Comparison of crystals of space group R-3m by minimum direct gaps

We calculate minimum direct gaps for 14 crystals of space group R-3m with SCAN, using GPAW, and list them below. The crystal structures come from an earlier relaxation with r2SCAN. The mean atomic mass is not a calculated result. It follows from the formula.

| crystal | minimum direct gap (eV) | mean atomic mass (u) |
|---|---|---|
| Ga4I7 | 1.041 | 106.1 |
| MgGeO2 | 1.860 | 32.2 |
| B | 2.038 | 10.8 |
| Ga4Br7 | 2.416 | 76.2 |
| Zn2Ga3InO8 | 2.570 | 41.6 |
| NaPF4 | 3.408 | 21.7 |
| Sc3Zn2InO8 | 3.539 | 36.3 |
| Zn2Al3InO8 | 3.546 | 32.5 |
| NaSbF4 | 4.053 | 36.8 |
| NaAsF4 | 4.218 | 29.0 |
| CsBiF4 | 4.935 | 69.6 |
| KBiF4 | 4.992 | 54.0 |
| Cs2ClF | 5.572 | 80.1 |
| BaGeF6 | 6.767 | 40.5 |

The minimum direct gap ranges from 1.041 eV for Ga4I7 to 6.767 eV for BaGeF6. No clear trend links mean atomic mass to minimum direct gap in this table.